This table gives calculated bulk modulus, Poisson's ratio and density of 6 crystals that contain platinum. The calculations were done with r2SCAN+D3(BJ) in the unnamed plane-wave code.

| crystal | bulk modulus (GPa) | Poisson's ratio | density (g/cm³) |
|---|---|---|---|
| PtS2 (CdI2 type) | 50.87 | 0.2104 | 7.74 |
| ZrHf2PtS8 (P-1) | 37.15 | 0.2293 | 5.76 |
| PtSnS4 (P3m1) | 42.95 | 0.2432 | 5.81 |
| PtTeSe (P-3m1) | 52.74 | 0.2454 | 9.89 |
| HfPtS4 (C2/m) | 37.48 | 0.2780 | 6.66 |
| PtS2 (Pa-3) | 152.55 | 0.3405 | 8.65 |

At 152.55 GPa, the bulk modulus of PtS2 (Pa-3) is the highest in the table. At 37.15 GPa, that of ZrHf2PtS8 is the lowest. Bulk modulus and density mostly change together, with higher bulk moduli going along with higher densities. PtSnS4 and HfPtS4 go against this. PtSnS4 has the higher bulk modulus (42.95 GPa against 37.48 GPa), yet its density, 5.81 g/cm³, is lower than that of HfPtS4, 6.66 g/cm³.